Using HISS in the unnamed plane-wave code, density of states near the Fermi level, density and mean nearest-neighbour distance were calculated for 13 crystals that contain nickel, and the table gives the results. The column of mean atomic mass follows from the formula alone.

<table>
<tr><th>crystal</th><th>structure</th><th>DOS within 0.2 eV of the Fermi level (states/eV per atom)</th><th>density (g/cm³)</th><th>mean atomic mass (u)</th><th>mean nearest-neighbour distance (Å)</th></tr>
<tr><td>Ni2Ir7</td><td>P-31m</td><td>0.71</td><td>20.467</td><td>162.5</td><td>2.6024</td></tr>
<tr><td>Fe2NiPt5</td><td>I4/mmm</td><td>0.29</td><td>16.509</td><td>143.2</td><td>2.7117</td></tr>
<tr><td>NiPt</td><td>CsCl type</td><td>0.94</td><td>16.641</td><td>126.9</td><td>2.5431</td></tr>
<tr><td>NiAuPd4Sn2</td><td>Pmmm</td><td>0.28</td><td>12.163</td><td>114.8</td><td>2.7709</td></tr>
<tr><td>NiCuPd4Sn2</td><td>Pmmm</td><td>0.29</td><td>10.853</td><td>98.2</td><td>2.6915</td></tr>
<tr><td>In2Ni2SnSb</td><td>P-4m2</td><td>0.31</td><td>8.353</td><td>97.9</td><td>2.6524</td></tr>
<tr><td>NiTeSe</td><td>P3m1</td><td>0.30</td><td>7.166</td><td>88.4</td><td>2.4425</td></tr>
<tr><td>ZrAlNi2</td><td>Heusler</td><td>0.57</td><td>7.012</td><td>58.9</td><td>2.6265</td></tr>
<tr><td>CoNi</td><td>CsCl type</td><td>0.61</td><td>8.532</td><td>58.8</td><td>2.4590</td></tr>
<tr><td>FeNi3</td><td>Cu3Au type</td><td>0.14</td><td>8.578</td><td>58.0</td><td>2.5132</td></tr>
<tr><td>Ti5Ni3</td><td>P4/mmm</td><td>0.52</td><td>6.107</td><td>51.9</td><td>2.5898</td></tr>
<tr><td>VAlNi2</td><td>Heusler</td><td>0.43</td><td>6.933</td><td>48.8</td><td>2.4767</td></tr>
<tr><td>NiCuO2</td><td>I4_122</td><td>0.38</td><td>6.321</td><td>38.6</td><td>1.8842</td></tr>
</table>

NiAuPd4Sn2 shows the largest mean nearest-neighbour distance here (2.7709 Å), NiCuO2 the smallest (1.8842 Å). Crystals with a larger mean nearest-neighbour distance mostly have a higher mean atomic mass as well, though not without exceptions. Against the trend, the mean atomic mass of Ti5Ni3 (51.9 u) is lower than that of NiTeSe (88.4 u), even though the mean nearest-neighbour distance of Ti5Ni3 is larger, 2.5898 Å against 2.4425 Å. Likewise, NiAuPd4Sn2 has a larger mean nearest-neighbour distance than Ni2Ir7 (2.7709 Å vs. 2.6024 Å), and still the mean atomic mass of NiAuPd4Sn2, 114.8 u, is lower than that of Ni2Ir7, 162.5 u. These calculations say nothing about whether each crystal can be made, and a few exist only on paper.